For 9 crystals of space group I4/mcm that contain oxygen, the minimum direct gap and lattice parameter a were calculated with PBEsol using Quantum ESPRESSO, and the results are given below.

```
crystal,minimum direct gap (eV),a (Å)
ScAlO3,2.76,5.1075
YAlO3,3.64,5.1901
CaSnO3,2.36,5.5553
LaAlO3,3.57,5.3338
MgSnO3,1.89,5.4956
CaTiO3,2.41,5.3413
TiPb3O5,1.66,6.9108
YScO3,2.99,5.5450
ZrPb3O5,1.63,6.9250
```

- At the upper end of the range of lattice parameter a lies ZrPb3O5 with 6.9250 Å. At the lower end lies ScAlO3 with 5.1075 Å.
- A tendency is seen for the lattice parameter a to be smaller where the minimum direct gap is larger.
- Against this tendency, the lattice parameter a of LaAlO3 (5.3338 Å) is larger than that of ScAlO3 (5.1075 Å), even though the minimum direct gap of LaAlO3 (3.57 eV) is larger than that of ScAlO3 (2.76 eV).